The minimum direct gap, electron affinity and ionisation energy given here for 10 films that contain cadmium are results of LDA calculations carried out with GPAW. Structures relaxed beforehand with PBEsol were used.

| crystal | crystal structure | film | minimum direct gap (eV) | electron affinity (eV) | ionisation energy (eV) |
|---|---|---|---|---|---|
| MgZn2CdTe4(010) | Cm | 6.6 Å | 1.798 | 3.795 | 5.52 |
| MgCdTe2(110) | I-42d | 9.1 Å | 1.890 | 3.903 | 5.79 |
| MgZnCdTe3(10-10) | P6_3mc | 11.6 Å | 1.485 | 4.056 | 5.54 |
| CdZnS2(11-20) | R3m | 5.9 Å | 1.962 | 4.229 | 6.19 |
| ZnCdSe2(11-20) | P3m1 | 8.3 Å | 1.703 | 4.356 | 6.06 |
| HgCdSe2(11-20) | P3m1 | 6.5 Å | 1.340 | 4.536 | 5.87 |
| CdS(110) | zinc blende | 8.3 Å | 1.524 | 4.665 | 6.19 |
| CdSe(110) | zinc blende | 10.8 Å | 1.084 | 4.766 | 5.85 |
| ZnCdO2(010) | Pmc2_1 | 6.0 Å | 1.063 | 5.427 | 6.48 |
| CdO(11-20) | wurtzite | 9.1 Å | 0.539 | 5.724 | 6.26 |

Where the electron affinity is larger, the minimum direct gap is usually smaller. An exception is CdZnS2(11-20): its electron affinity is larger than that of MgZn2CdTe4(010) (4.229 eV against 3.795 eV), yet its minimum direct gap is larger (1.962 eV against 1.798 eV).

The largest electron affinity in the table is found for CdO(11-20) (5.724 eV), the smallest for MgZn2CdTe4(010) (3.795 eV). Crystals that contain tellurium, 3 in number, have a mean electron affinity of 3.918 eV. For the others the mean is 4.815 eV.